# Table of calculated net spin moment per atom and degree of spin polarisation near the Fermi level: crystals of four elements

The table reports net spin moment per atom and degree of spin polarisation near the Fermi level for 8 crystals of four elements. These values were not measured but calculated, with PBEsol in GPAW. No calculation is required for the mean atomic mass, which is determined by the formula.

| crystal | net moment per atom (μB) | mean atomic mass (u) | degree of spin polarisation (%) |
|---|---|---|---|
| MnIn2FeO6 (P-6m2) | 0.85 | 44 | 2 |
| Al2FeRuO6 (R3) | 0.34 | 31 | 5 |
| Y2AlRuO6 (P4/mmm) | 0.05 | 40 | 12 |
| LaCrAsO (P4/nmm) | 0.57 | 70 | 21 |
| Y2TiAlO6 (Fm-3m) | 0.04 | 35 | 31 |
| MnFeNi3Pd3 (P-4m2) | 1.21 | 76 | 38 |
| Mn6AlSnC2 (P4/mmm) | 0.68 | 50 | 41 |
| CsCoCuS2 (I-4m2) | 0.53 | 64 | 51 |

The net spin moment per atom is largest for MnFeNi3Pd3 (1.21 μB) and smallest for Y2TiAlO6 (0.04 μB). A broad positive relation between net spin moment per atom and mean atomic mass is seen: the crystals with a larger net spin moment per atom mostly show a higher mean atomic mass. The tendency does not hold for MnIn2FeO6 and LaCrAsO. With a net spin moment per atom of 0.85 μB, MnIn2FeO6 exceeds LaCrAsO (0.57 μB), but its mean atomic mass, 44 u, is lower than that of LaCrAsO, 70 u. When the table is divided into the 3 crystals that contain manganese and the others, mean net spin moments per atom of 0.91 μB and 0.31 μB are found, respectively.